We calculated the lattice parameter a and minimum direct gap for 8 crystals of the CsCl type with PBEsol in Quantum ESPRESSO, and the results are listed below. The mean atomic mass is worked out from the formula, not from the calculations.

| crystal | a (Å) | mean atomic mass (u) | minimum direct gap (eV) |
|---|---|---|---|
| CsBr | 4.234 | 106.4 | 4.44 |
| KBr | 3.921 | 59.5 | 4.29 |
| RbBr | 4.056 | 82.7 | 4.23 |
| LiBr | 3.464 | 43.4 | 3.73 |
| NaBr | 3.666 | 51.4 | 3.52 |
| MgO | 2.634 | 20.2 | 3.51 |
| TlF | 3.326 | 111.7 | 1.57 |
| SrSe | 3.754 | 83.3 | 1.21 |

There is a tendency here: a larger minimum direct gap usually goes along with a larger lattice parameter a. LiBr and SrSe go against this. With 3.73 eV, LiBr has the larger minimum direct gap (for SrSe it is 1.21 eV), but the lattice parameter a of LiBr, 3.464 Å, is smaller than that of SrSe, 3.754 Å. The largest minimum direct gap belongs to CsBr (4.44 eV), and the smallest to SrSe (1.21 eV). Look at the series LiBr 3.73 eV, NaBr 3.52 eV, KBr 4.29 eV, RbBr 4.23 eV, CsBr 4.44 eV. Only one element is swapped, each time for the next one down its group, yet the minimum direct gap does not move in one direction throughout.